# Films with (10-10) faces, electron affinity, minimum direct gap and ionisation energy

Here you find 18 films with (10-10) faces, each with its electron affinity, minimum direct gap and ionisation energy. These numbers come from HSE06@PBE calculations run in GPAW 26.7.0. Before these calculations, all structures were relaxed with r2SCAN.

| crystal | crystal structure | film | electron affinity (eV) | minimum direct gap (eV) | ionisation energy (eV) |
|---|---|---|---|---|---|
| MgS(10-10) | wurtzite | 13.9 Å | 2.8 | 4.294 | 7.1 |
| AlN(10-10) | wurtzite | 13.5 Å | 2.5 | 4.121 | 6.6 |
| SiC(10-10) | wurtzite | 10.7 Å, H-capped | 1.8 | 4.079 | 5.5 |
| MgTe(10-10) | wurtzite | 7.9 Å | 3.0 | 3.297 | 6.3 |
| CdS(10-10) | wurtzite | 3.6 Å | 3.5 | 2.892 | 6.4 |
| AlP(10-10) | wurtzite | 10.0 Å | 3.5 | 2.768 | 6.1 |
| NaLaTe2(10-10) | R-3m | 7.9 Å | 3.0 | 2.726 | 5.6 |
| AlGa5N6(10-10) | P31m | 4.8 Å | 3.8 | 2.568 | 6.4 |
| ZnO(10-10) | wurtzite | 11.2 Å | 4.7 | 2.554 | 7.2 |
| CdPbSeS(10-10) | P6_3mc | 3.6 Å | 3.5 | 2.430 | 5.6 |
| AlAs(10-10) | wurtzite | 10.5 Å | 3.5 | 2.411 | 5.7 |
| GaP(10-10) | wurtzite | 6.6 Å | 3.6 | 2.411 | 5.8 |
| AlGaInAs3(10-10) | P6_3mc | 3.5 Å | 3.2 | 2.302 | 5.6 |
| BP(10-10) | wurtzite | 13.8 Å | 4.1 | 2.260 | 5.3 |
| CdPbSe2(10-10) | P6_3mc | 3.7 Å | 3.6 | 2.228 | 5.5 |
| Cd3TeSe2(10-10) | P6_3mc | 7.6 Å | 4.1 | 1.758 | 5.8 |
| Ga6SbAs5(10-10) | P31m | 12.1 Å | 3.6 | 1.634 | 5.2 |
| GaAs(10-10) | wurtzite | 13.7 Å | 3.7 | 1.498 | 5.2 |

The electron affinity and the minimum direct gap tend to move in opposite directions: where the electron affinity is larger, the minimum direct gap is usually smaller. An exception: ZnO(10-10) has an electron affinity of 4.7 eV and CdPbSe2(10-10) one of 3.6 eV, so the electron affinity of ZnO(10-10) is larger. Even so, the minimum direct gap of ZnO(10-10) (2.554 eV) is larger than that of CdPbSe2(10-10) (2.228 eV). The minimum direct gap is largest for MgS(10-10) (4.294 eV) and smallest for GaAs(10-10) (1.498 eV).